Distance to the site's neighbours and substitution energy computed for a set of point defects in crystals that contain aluminium

Listed below are 7 point defects in crystals that contain aluminium with their distance to the site's neighbours and substitution energy, all calculated with HSE06 using the unnamed code.

```
crystal,crystal structure,defect,mean distance to neighbours (Å),substitution energy (eV)
AlCo,CsCl type,"Ge-doped, cell of 32 atoms",2.42,1.494
Al4Ni3Rh,P4/mmm,"Co-doped, cell of 32 atoms",2.46,0.744
TaAl5Rh4,P4/mmm,"Ge-doped, cell of 40 atoms",2.55,1.928
AlCu,C2/m,"Pd-doped, cell of 30 atoms",2.63,-1.642
AlAs,NiAs type,"Zn-doped, cell of 36 atoms",2.65,1.006
TiAl5Ru6,Cmmm,"In-doped, cell of 36 atoms",2.66,2.008
Al,fcc,"Sb-doped, cell of 36 atoms",2.95,0.985
```

No clear trend links the distance to the site's neighbours to the substitution energy here. The values of substitution energy span from 2.008 eV for In-doped TiAl5Ru6 down to -1.642 eV for Pd-doped AlCu. Pd-doped AlCu and Zn-doped AlAs have nearly the same distance to the site's neighbours (2.63 Å and 2.65 Å) but clearly different substitution energies (-1.642 eV and 1.006 eV).

Defect energies are computed for neutral defects. The atoms involved are exchanged with the pure elements.